Computed formation energy and transverse speed of sound of crystals that contain rhodium

The table that follows gives calculated values of formation energy and transverse speed of sound for 16 crystals that contain rhodium. All calculations were run in MACE 0.3.16 with MACE-MPA-0. It should be kept in mind that calculations like these cannot tell whether all of the crystals can be made. Several exist only on paper.

<table>
<tr><th>crystal</th><th>structure</th><th>formation energy (eV/atom)</th><th>transverse speed of sound (km/s)</th></tr>
<tr><td>SrCaRh3O8</td><td>R3m</td><td>-1.62</td><td>2.51</td></tr>
<tr><td>Al2CoRh</td><td>Imm2</td><td>-0.83</td><td>3.86</td></tr>
<tr><td>Al4Rh3</td><td>Cm</td><td>-0.77</td><td>2.73</td></tr>
<tr><td>Hf2Al3Rh</td><td>R-3m</td><td>-0.69</td><td>2.99</td></tr>
<tr><td>TaAl3Rh2</td><td>P4mm</td><td>-0.67</td><td>2.60</td></tr>
<tr><td>V4Fe7RhSi4</td><td>P-43m</td><td>-0.50</td><td>3.73</td></tr>
<tr><td>Al4NiRhMo2</td><td>R-3m</td><td>-0.32</td><td>2.76</td></tr>
<tr><td>Li4ZnRh2Pb</td><td>R3m</td><td>-0.30</td><td>1.85</td></tr>
<tr><td>Rh3Pb2Te2</td><td>R-3m</td><td>-0.23</td><td>1.74</td></tr>
<tr><td>ScRh5</td><td>P6/mmm</td><td>-0.16</td><td>2.59</td></tr>
<tr><td>Mn2Ni3Rh3</td><td>P-4m2</td><td>-0.13</td><td>3.21</td></tr>
<tr><td>AuRhBi4</td><td>I422</td><td>-0.03</td><td>0.90</td></tr>
<tr><td>Co6NiRh</td><td>Pmm2</td><td>0.02</td><td>3.17</td></tr>
<tr><td>Co4Rh</td><td>I4/mmm</td><td>0.05</td><td>3.29</td></tr>
<tr><td>Co2RhRu</td><td>P4/mmm</td><td>0.13</td><td>3.42</td></tr>
<tr><td>AuRh3</td><td>Cu3Au type</td><td>0.18</td><td>2.53</td></tr>
</table>

Across these crystals, transverse speed of sound and formation energy appear to vary independently of one another. Of the crystals listed, AuRh3 has the highest formation energy, at 0.18 eV/atom, and SrCaRh3O8 the lowest, at -1.62 eV/atom.